**Calculated defect formation energy, outward shift of the neighbours and maximum shift of a host atom of point defects in crystals that contain indium**

The table lists 6 point defects in crystals that contain indium with their defect formation energy, outward shift of the neighbours and maximum shift of a host atom. All values were calculated with PBE in SIESTA 5.4.2.

| crystal | crystal structure | defect | defect formation energy (eV) | mean outward shift of neighbours (Å) | max. shift of a host atom (Å) |
|---|---|---|---|---|---|
| AgInTe2 | R3m | In vacancy, cell of 27 atoms | 1.59 | −0.278 | 0.612 |
| AlIn3P4 | P-4m2 | P-on-In antisite (site 1 of 2), cell of 32 atoms | 2.23 | −0.112 | 0.112 |
| Sc5InN6 | Cmmm | N vacancy (site 4 of 4), cell of 23 atoms | 2.13 | 0.017 | 0.206 |
| InN | rock salt | N vacancy, cell of 31 atoms | 1.12 | 0.018 | 0.018 |
| Y2ScInN4 | I-4m2 | Y-on-Sc antisite, cell of 32 atoms | 0.20 | 0.065 | 0.093 |
| Mg4InSb | R-3m | Sb-on-In antisite, cell of 24 atoms | −0.23 | 0.117 | 0.127 |

The outward shift of the neighbours ranges from −0.278 Å for the In vacancy in AgInTe2 to 0.117 Å for the Sb-on-In antisite in Mg4InSb. The defect formation energy and the outward shift of the neighbours tend to move in opposite directions. A higher defect formation energy usually comes with a smaller outward shift of the neighbours. Compare the P-on-In antisite in AlIn3P4 with the In vacancy in AgInTe2. The defect formation energy is 2.23 eV for the P-on-In antisite in AlIn3P4 and 1.59 eV for the In vacancy in AgInTe2. The outward shift of the neighbours is −0.112 Å for the P-on-In antisite in AlIn3P4 and −0.278 Å for the In vacancy in AgInTe2, so it is larger for the crystal with the higher defect formation energy.

All defects here are neutral. The energies refer to exchange of atoms with the pure elements.